Maximum zone-centre phonon frequency without LO shift and formation energy of crystals that contain platinum

20 crystals that contain platinum with their maximum zone-centre phonon frequency without LO shift and formation energy, calculated with PET-OMAD-S in UPET.

```
crystal                max. phonon at Γ, no LO shift (cm⁻¹)  formation energy (eV/atom)
TiCu2Pt (Heusler)                                       245                      -0.370
TiAlPt2 (P4mm)                                          308                      -0.829
Ga2Cd3Pt3 (Pmm2)                                        207                      -0.201
LiZnPtSn (F-43m)                                        333                      -0.537
Pt8Si5Ge3 (Pm)                                          390                      -0.651
Pd2PtBi3 (R-3c)                                         179                      -0.306
PdPtSiGe (Pm)                                           378                      -0.606
Pt3PbS4 (Pmmm)                                          443                      -0.342
AlPt (P2_13)                                            334                      -1.042
PtIrSi2 (Pmn2_1)                                        439                      -0.770
BaPtSi3 (I4mm)                                          345                      -0.687
Li2InPt (F-43m)                                         379                      -0.555
PdPtSi2 (Pmc2_1)                                        391                      -0.682
Cu5Pt3 (R-3m)                                           253                      -0.135
Pt3Si2 (P-3m1)                                          339                      -0.565
Cd7Pt3 (Im-3m)                                          196                      -0.186
TiPtGe (half-Heusler)                                   245                      -0.898
ZrPtSi2 (Pmn2_1)                                        371                      -0.804
PtMo6Si (Pm-3)                                          318                      -0.282
PtPN3 (Amm2)                                           1045                       0.246
```

Formation energy ranges from -1.042 eV/atom for AlPt to 0.246 eV/atom for PtPN3. Between formation energy and maximum zone-centre phonon frequency without LO shift there is no clear trend in these data.